Calculated values of lattice parameter a and formation energy for 15 crystals of space group Immm that contain palladium are given below. All runs used PET-OMat-S in UPET.

| crystal | a (Å) | formation energy (eV/atom) |
|---|---|---|
| Pd2Pt4Si2Ge | 3.956 | −0.613 |
| Co2NiPd2Si10 | 3.848 | −0.342 |
| Ni4PdSi10 | 3.872 | −0.314 |
| Co2Pd3Si10 | 3.885 | −0.306 |
| CoPd2Si6 | 3.861 | −0.297 |
| In2Pd | 3.698 | −0.272 |
| NiCuPd2Sn2 | 3.779 | −0.269 |
| PdW2B2 | 3.263 | −0.175 |
| Pd2Pt | 2.784 | −0.034 |
| PdPt2 | 2.796 | −0.033 |
| Ni6Pd | 2.561 | 0.023 |
| Ni4Pd | 2.588 | 0.028 |
| Ni2Pd | 2.647 | 0.030 |
| Ni3Pd2 | 2.666 | 0.034 |
| Co4Pd | 2.581 | 0.043 |

The table showed a tendency for the formation energy to be lower in crystals whose lattice parameter a was larger. One case ran the other way: Ni3Pd2, with the larger lattice parameter a (2.666 Å against 2.561 Å for Ni6Pd), had a formation energy of 0.034 eV/atom, higher than the 0.023 eV/atom of Ni6Pd.

Another exception was found for Co2Pd3Si10 and Co2NiPd2Si10. Co2Pd3Si10 showed a larger lattice parameter a than Co2NiPd2Si10, 3.885 Å against 3.848 Å, while its formation energy was higher, −0.306 eV/atom against −0.342 eV/atom. Of the crystals in the table, Co4Pd had the highest formation energy (0.043 eV/atom) and Pd2Pt4Si2Ge the lowest formation energy (−0.613 eV/atom). The 5 crystals that contain silicon had a mean formation energy of −0.374 eV/atom. The others had a mean of −0.062 eV/atom.